# Minimum direct gap and effective hole mass of crystals that contain zinc

This section reports calculated values of the minimum direct gap and effective hole mass for 7 crystals that contain zinc. All calculations were carried out in the unnamed code at the r2SCAN+SOC level. Prior to these calculations, the structures had been relaxed with HSE06.

| crystal | minimum direct gap (eV) | hole mass (mₑ) |
|---|---|---|
| Zn3Hg2Se5 (Imm2) | 0.51 | 0.1 |
| ZnCd4Te4Se (I-4m2) | 0.84 | 0.2 |
| ZnInAsSe (R3m) | 0.47 | 0.1 |
| Sr2ZnBiP (P2_1/m) | 0.56 | 0.1 |
| Zn4BeTe2Se3 (Imm2) | 1.53 | 0.3 |
| Mg2Zn2HgSe5 (I-4m2) | 1.29 | 0.4 |
| Mg2Zn3TeSe4 (R3m) | 0.85 | 0.4 |

The minimum direct gap and the effective hole mass show a broad tendency to go together. Crystals with a larger minimum direct gap mostly also have a larger effective hole mass. A counterexample is provided by Zn4BeTe2Se3 and Mg2Zn3TeSe4. The former has the larger minimum direct gap, 1.53 eV as opposed to 0.85 eV, but the smaller effective hole mass, 0.3 mₑ as opposed to 0.4 mₑ. Among the entries, Zn4BeTe2Se3 has the largest minimum direct gap, at 1.53 eV, and ZnInAsSe has the smallest minimum direct gap, at 0.47 eV.